Calculated Fermi velocity and mean nearest-neighbour distance of crystals that contain chlorine

Calculations with vdW-DF-cx in SIESTA 5.4.2 provided the Fermi velocity and mean nearest-neighbour distance of 7 crystals that contain chlorine, which are summarized in the table below. Note on the table: the mean atomic mass follows from the formula and is not an output of the calculations.

```
crystal,structure,mean Fermi velocity (×10⁵ m/s),mean atomic mass (u),mean nearest-neighbour distance (Å)
AlAuNCl,R3m,2.2,68.4,2.1068
VSbCl,P3m1,1.7,69.4,2.5164
AlAuPCl,R3m,4.7,72.6,2.5252
NiCl2,fluorite,1.7,43.2,2.6058
TaSbCl,P3m1,5.3,112.7,2.6773
NiAgAsCl,R3m,2.8,69.2,2.4182
NbSbCl,P3m1,4.1,83.4,2.6696
```

Each step down the group in the series VSbCl 1.7 ×10⁵ m/s, NbSbCl 4.1 ×10⁵ m/s, TaSbCl 5.3 ×10⁵ m/s brings a higher value of the Fermi velocity. There is a general tendency for the mean atomic mass to be higher in crystals whose Fermi velocity is higher. Against this trend, AlAuNCl has a higher Fermi velocity than VSbCl (2.2 ×10⁵ m/s versus 1.7 ×10⁵ m/s), and still the mean atomic mass of AlAuNCl is lower: 68.4 u against 69.4 u.